Calculations with PBEsol in SIESTA provide the band gap, effective electron mass and effective hole mass of 19 crystals that contain tellurium, which are given in the table below. Unlike the other columns, the mean atomic mass is not calculated but taken from the formula. Whether all of these crystals can actually be made is not shown by calculations of this kind, and some of them exist only on paper.

| crystal | structure | band gap (eV) | electron mass (mₑ) | mean atomic mass (u) | hole mass (mₑ) |
|---|---|---|---|---|---|
| Mg2ZnCdTe4 | Cm | 1.61 | 0.13 | 92.1 | 0.40 |
| Mg4TeSe3 | P-43m | 2.14 | 0.20 | 57.7 | 0.47 |
| Li8TeS3 | Pm-3m | 2.41 | 0.36 | 23.3 | 0.62 |
| MgZn5Te6 | P3m1 | 1.33 | 0.09 | 93.1 | 0.25 |
| Zn2TeSe | Pmc2_1 | 1.13 | 0.09 | 84.3 | 0.24 |
| Zn4TeSeS2 | R3m | 0.31 | 0.11 | 66.5 | 0.24 |
| Mg3Te2Se | P3m1 | 1.92 | 0.19 | 67.8 | 0.45 |
| Li8Te3S | Pm-3m | 2.50 | 0.35 | 39.2 | 0.50 |
| Mg3Te2Se | P-3m1 | 0.46 | 0.23 | 67.8 | 0.31 |
| NaLaTeSe | R3m | 1.56 | 0.48 | 92.1 | 0.62 |
| Li2AlGaTeSe3 | P1 | 2.15 | 0.27 | 59.4 | 0.46 |
| Zn4TeSe3 | P-43m | 1.13 | 0.09 | 78.3 | 0.21 |
| Zn6TeSe4S | P3m1 | 0.36 | 0.10 | 72.3 | 0.26 |
| SrAg2Te2 | P-3m1 | 0.97 | 0.10 | 111.7 | 0.20 |
| Mg2Zn3Te3Se2 | R3m | 0.77 | 0.12 | 78.5 | 0.29 |
| Mg3CdTeS3 | P3m1 | 0.97 | 0.20 | 51.1 | 0.46 |
| CdPbTeS | P3m1 | 0.64 | 0.37 | 119.8 | 0.40 |
| Ba4TeSe3 | Pm-3m | 2.08 | 0.34 | 114.2 | 0.39 |
| Ge4SnTe2Se3 | R3m | 0.38 | 0.21 | 90.1 | 0.11 |

In general, a larger effective electron mass goes together with a larger effective hole mass. Compare Ge4SnTe2Se3 with Zn6TeSe4S. The effective electron mass is larger for Ge4SnTe2Se3 (0.21 mₑ, against 0.10 mₑ), while the effective hole mass of Ge4SnTe2Se3 is smaller (0.11 mₑ, against 0.26 mₑ). The tendency is also not followed by CdPbTeS and Mg4TeSe3. In this pair it is CdPbTeS that has the larger effective electron mass, at 0.37 mₑ compared with 0.20 mₑ for Mg4TeSe3. Its effective hole mass, however, is smaller, amounting to 0.40 mₑ as against 0.47 mₑ. For the 7 crystals that contain zinc, the effective electron mass averages 0.10 mₑ, against 0.28 mₑ for the other crystals.